Calculations with UPET at the PET-OMat-S level have now been completed for 12 crystals with the half-Heusler structure, and the table gives their shear modulus, elastic constant C44, bulk modulus and elastic constant C11.

```
crystal  shear modulus (GPa)  C44 (GPa)  bulk modulus (GPa)  C11 (GPa)
LiAgSe                  9.65         11                47.9       57.8
MgAuSn                 10.05         12                62.5       72.5
CuPtIr                 26.39         21               192.0      239.7
CoNiSi                 19.53         24               160.9      180.6
MnPtAs                 27.67         35               113.3      139.5
ThPtSn                 42.37         35               110.6      185.2
TbNiSb                 60.30         51                95.0      198.5
TmNiAs                 63.81         58               109.3      206.8
TaIrSn                 68.60         68               187.8      280.0
VFeSi                  69.40         69               175.5      268.6
ZrCoP                  86.66         79               170.0      302.6
IrMoSi                 63.91         81               223.3      283.6
```

- As a rule, a higher bulk modulus goes along with a higher elastic constant C11 in this table.
- The trend does not hold for CuPtIr and ZrCoP. Although CuPtIr has the higher bulk modulus (192.0 GPa against 170.0 GPa), its elastic constant C11 is lower: 239.7 GPa against 302.6 GPa.
- The highest bulk modulus in the table belongs to IrMoSi, at 223.3 GPa, and the lowest to LiAgSe, at 47.9 GPa.